For 10 crystals that contain indium, the table gives the minimum direct gap, volume per atom and density. The calculations used LDA as implemented in SIESTA 5.4.2.

| crystal | structure | minimum direct gap (eV) | volume per atom (Å³) | density (g/cm³) |
|---|---|---|---|---|
| Al2In4Sb3P3 | Cm | 0.20 | 27.5 | 4.9 |
| InP | P4_2/mnm | 0.80 | 26.4 | 4.6 |
| AlIn2N3 | Cc | 0.97 | 13.3 | 6.2 |
| Ga2In3P5 | I-4m2 | 0.97 | 23.0 | 4.6 |
| AlGaIn4P6 | Cm | 1.06 | 23.3 | 4.4 |
| Al2GaInP4 | Amm2 | 1.31 | 21.2 | 3.5 |
| MgIn2O4 | spinel | 1.93 | 12.7 | 6.0 |
| Al2InP3 | P3m1 | 1.97 | 21.8 | 3.3 |
| Al2Ga2InN5 | Cm | 2.01 | 11.5 | 5.5 |
| MgGaInO4 | R3m | 2.27 | 11.5 | 5.6 |

The mean volume per atom is 23.9 Å³ over the 6 crystals that contain phosphorus and 12.2 Å³ over the remaining ones. There is a tendency for the minimum direct gap to decrease as the volume per atom increases. An exception is Al2InP3. Its volume per atom is larger than that of AlIn2N3 (21.8 Å³ against 13.3 Å³), but its minimum direct gap is larger: 1.97 eV against 0.97 eV. Volumes from LDA are usually slightly smaller than measured ones. The densities are therefore slightly too high.